## Table of films that contain tantalum with mean nearest-neighbour distance and surface energy

I computed mean nearest-neighbour distance and surface energy for 11 films that contain tantalum with PBE, using CP2K. The results are in the table.

| crystal | crystal structure | film | mean nearest-neighbour distance (Å) | surface energy (J/m²) |
|---|---|---|---|---|
| TaNbN2(010) | Imm2 | 8.6 Å | 2.13 | 3.1 |
| TaN(11-20) | WC type | 10.2 Å | 2.16 | 3.2 |
| TaNbAsP(010) | Imm2 | 10.2 Å | 2.54 | 2.5 |
| TaBiO4(110) | I4_1/amd | 10.5 Å | 1.93 | 0.6 |
| Ta2O5(010) | Pmmn | 19.5 Å | 1.90 | 0.7 |
| ScTaO4(100) | Cmmm | 13.4 Å | 1.92 | 1.6 |
| TaV(100) | Cmmm | 4.8 Å | 2.58 | 2.4 |
| HfTaO4(11-20) | R-3m | 5.3 Å | 2.06 | 1.4 |
| YTaO4(010) | P2_1/c | 9.9 Å | 1.95 | 0.9 |
| TaNbC2(11-20) | P-6m2 | 7.4 Å | 2.08 | 2.3 |
| LuTaO4(001) | P2/c | 5.2 Å | 1.91 | 1.2 |

The surface energy ranges from 0.6 J/m² for TaBiO4(110) to 3.2 J/m² for TaN(11-20). The surface energy and the mean nearest-neighbour distance tend to rise together in this table. TaNbN2(010) and TaV(100) go against this. TaNbN2(010) has the higher surface energy (3.1 J/m² against 2.4 J/m²), yet its mean nearest-neighbour distance is smaller: 2.13 Å against 2.58 Å. Crystals that contain oxygen (6 of them) show a mean surface energy of 1.1 J/m². The others show 2.7 J/m².